Table of work function and density of states near the Fermi level for films that contain hafnium

For 12 films that contain hafnium, the work function and density of states near the Fermi level were calculated in CP2K with PBE, and the table collects the results. All structures had first been relaxed with PBEsol.

| crystal | crystal structure | film | work function (eV) | DOS within 0.2 eV of the Fermi level (states/eV per atom) |
|---|---|---|---|---|
| HfTi2N2O(110) | I4mm | 8.7 Å | 2.3 | 0.5 |
| Zr5HfN6(010) | C2/m | 9.6 Å | 2.7 | 0.3 |
| Hf5C2N3(110) | I4/mmm | 6.8 Å | 2.7 | 0.2 |
| HfMoN2(11-20) | P-6m2 | 5.4 Å | 3.4 | 0.2 |
| HfTaNbC3(010) | Imm2 | 6.7 Å | 3.5 | 0.2 |
| HfNb2CN2(001) | Immm | 4.7 Å | 3.7 | 0.5 |
| HfNbCN(11-20) | P3m1 | 4.6 Å | 3.8 | 0.7 |
| Hf4TiC5(100) | C2/m | 9.3 Å | 3.8 | 0.5 |
| Hf2TiN3(10-10) | P-3m1 | 5.4 Å | 3.9 | 0.4 |
| Hf3Ge2(100) | P4/mbm | 3.5 Å | 4.0 | 1.3 |
| Hf2GaSi(100) | Pmn2_1 | 5.6 Å | 4.2 | 0.7 |
| HfNb2(11-20) | P-3m1 | 9.4 Å | 4.7 | 1.4 |

As a tendency, crystals with a higher density of states near the Fermi level also showed a larger work function. A counterexample was HfTi2N2O(110) compared with HfTaNbC3(010). Its density of states near the Fermi level of 0.5 states/eV per atom exceeded the 0.2 states/eV per atom of HfTaNbC3(010), but its work function of 2.3 eV was smaller than the 3.5 eV of HfTaNbC3(010). The tendency also failed for HfNb2CN2(001) and Hf2TiN3(10-10). Here HfNb2CN2(001) was the crystal with the higher density of states near the Fermi level, 0.5 states/eV per atom compared with 0.4 states/eV per atom, and still its work function was smaller than that of Hf2TiN3(10-10): 3.7 eV against 3.9 eV.